Crystals of four elements: Poisson's ratio and elastic constant C44

Using MACE with MACE-MPA-0, we computed the Poisson's ratio and elastic constant C44 of 17 crystals of four elements. The table gives the values.

| crystal | structure | Poisson's ratio | C44 (GPa) |
|---|---|---|---|
| Li16Ta2As8O | R-3 | 0.248 | 22.5 |
| Sr3HfSnO7 | I4mm | 0.261 | 64.2 |
| KLaSn2O6 | P4/mmm | 0.266 | 72.9 |
| Li4CS6O | P31m | 0.276 | 17.7 |
| ZrHfTiN3 | I4mm | 0.292 | 105.9 |
| RbScZnN2 | P-4m2 | 0.314 | 6.1 |
| TiNb2Co7Mo3 | R3m | 0.320 | 67.4 |
| Ba3ZnP2O | P4/mmm | 0.323 | 4.4 |
| Sc2FeBiO6 | R3 | 0.335 | 55.6 |
| Y6AlGaN8 | P3m1 | 0.339 | 71.4 |
| Ti2MnZnO6 | R3 | 0.353 | 39.5 |
| TiNiWMo | F-43m | 0.366 | 80.6 |
| TiCrMoN3 | P3m1 | 0.371 | 77.7 |
| MgTi4CdO8 | F-43m | 0.395 | 39.1 |
| Ge2Sn2Pb3C3 | P3m1 | 0.398 | 5.8 |
| MnAlAgPt | F-43m | 0.417 | 71.5 |
| Cd2SiSnO6 | Fm-3m | 0.432 | 11.5 |

No clear trend linked the elastic constant C44 to the Poisson's ratio in this set of crystals. The Poisson's ratio was highest for Cd2SiSnO6 (0.432) and lowest for Li16Ta2As8O (0.248). It was not shown by these calculations that all the crystals can be made. Some of them are only on paper.